The 14 crystals of space group P1 that contain selenium in the table below were treated with PBEsol in the unnamed plane-wave code, and their calculated lattice parameter b and Debye temperature are listed.

| crystal | b (Å) | elastic Debye temperature (K) |
|---|---|---|
| In4Se5S | 7.135 | 170.74 |
| InAgTeSe | 7.061 | 208.75 |
| Hf3TiSe8 | 6.477 | 238.35 |
| K4Se3S3 | 6.382 | 202.12 |
| HfTi3Se8 | 6.336 | 265.55 |
| GaInAg2TeSe3 | 6.109 | 185.08 |
| Ge3Se5O | 6.024 | 202.55 |
| AlAgSiTe3Se | 5.978 | 207.11 |
| Ga2CuAgTe2SeS | 5.904 | 228.86 |
| Li2AlInSeS3 | 5.718 | 282.77 |
| BeCu2GeTeSe3 | 5.583 | 290.64 |
| AlTlCu2SeS3 | 5.479 | 270.49 |
| AlInCu2SeS3 | 5.441 | 310.29 |
| AlGaCu2SeS3 | 5.341 | 354.81 |

AlGaCu2SeS3 shows the highest Debye temperature (354.81 K) and In4Se5S the lowest (170.74 K). Crystals with a larger lattice parameter b generally have a lower Debye temperature.

InAgTeSe and GaInAg2TeSe3 depart from this pattern: with 7.061 Å against 6.109 Å, InAgTeSe has the larger lattice parameter b, yet its Debye temperature of 208.75 K is higher than the 185.08 K found for GaInAg2TeSe3. Averaged over the 5 crystals that contain copper, the Debye temperature is 291.02 K. For the other crystals the mean is 218.11 K. The series AlGaCu2SeS3 354.81 K, AlInCu2SeS3 310.29 K, AlTlCu2SeS3 270.49 K differs only in one element, taken successively down a group, and the Debye temperature falls monotonically along it. Whether all of these crystals can be prepared is not something the present calculations can decide, and several exist only on paper.